VASP calculations with vdW-DF-cx gave the work function and density of states near the Fermi level of the 7 films that contain hafnium tabulated below. Before these calculations, each structure was relaxed with PBE.

| crystal | crystal structure | film | work function (eV) | DOS within 0.2 eV of the Fermi level (states/eV per atom) |
|---|---|---|---|---|
| ZrHfN2(010) | C2/m | 7.9 Å | 4.030 | 0.583 |
| HfTi2N3(110) | I4/mmm | 8.7 Å | 2.663 | 0.490 |
| HfAlRu2(110) | – | 9 Å, Al at the surface | 4.713 | 0.556 |
| HfTiRu2(110) | – | 9 Å, Ti at the surface | 4.601 | 0.771 |
| HfRu(110) | – | 9 Å, Hf at the surface | 4.579 | 0.615 |
| ZrHfRu2(110) | – | 9 Å, Zr at the surface | 4.434 | 0.741 |
| ZrHf(10-10) | R-3m | 6.4 Å | 3.790 | 1.356 |

The work function and the density of states near the Fermi level show no clear relation in this table. Of these crystals, HfAlRu2(110) has the largest work function, at 4.713 eV, and HfTi2N3(110) the smallest work function, at 2.663 eV.